Computed density of states near the Fermi level and mean nearest-neighbour distance of crystals of space group P3m1

The following table covers 9 crystals of space group P3m1. It shows their calculated density of states near the Fermi level and mean nearest-neighbour distance, obtained with r2SCAN-L in VASP. Calculations of this kind do not show whether all of these crystals can be made. Some of them exist only on paper.

| crystal | DOS within 0.2 eV of the Fermi level (states/eV per atom) | mean nearest-neighbour distance (Å) |
|---|---|---|
| Al2Cu3Ag | 0.31 | 2.601 |
| In2Cu3Ag | 0.34 | 2.668 |
| HfV2SiC4 | 0.65 | 1.942 |
| AuPd2SnSb | 0.40 | 2.743 |
| Ga2Cu3Ag | 0.31 | 2.605 |
| VMoSi2C4 | 0.45 | 1.907 |
| Cu3AgPt2 | 0.37 | 2.626 |
| In4PN3 | 0.08 | 2.217 |
| B4PN3 | 0.03 | 1.613 |

For the density of states near the Fermi level, the two ends of the range are HfV2SiC4 and B4PN3. HfV2SiC4 sits at the top with 0.65 states/eV per atom, and B4PN3 sits at the bottom with 0.03 states/eV per atom. Put the density of states near the Fermi level column next to the mean nearest-neighbour distance column and no pattern appears. In this set there is no clear link between them.